# Table of mean nearest-neighbour distance and basal-plane Drude plasma energy for crystals of space group P-3m1 that contain tungsten

Listed are 6 crystals of space group P-3m1 that contain tungsten and their mean nearest-neighbour distance and basal-plane Drude plasma energy. The calculations used PBEsol and were carried out in GPAW. The mean atomic mass comes from the formula alone, not from the calculations.

| crystal | mean nearest-neighbour distance (Å) | basal-plane Drude plasma energy (eV) | mean atomic mass (u) |
|---|---|---|---|
| WMo2 | 2.69 | 8.051 | 125 |
| W2Mo | 2.72 | 7.896 | 155 |
| NbW2 | 2.75 | 7.810 | 154 |
| Nb2W | 2.79 | 7.769 | 123 |
| TaW2 | 2.75 | 7.335 | 183 |
| Ta2W | 2.77 | 7.261 | 182 |

In most pairs of crystals, the one with the larger mean nearest-neighbour distance has the lower basal-plane Drude plasma energy. Not every crystal fits. Nb2W has the larger mean nearest-neighbour distance (2.79 Å, against 2.75 Å for TaW2) but the higher basal-plane Drude plasma energy (7.769 eV, against 7.335 eV). The basal-plane Drude plasma energy ranges from 7.261 eV for Ta2W to 8.051 eV for WMo2.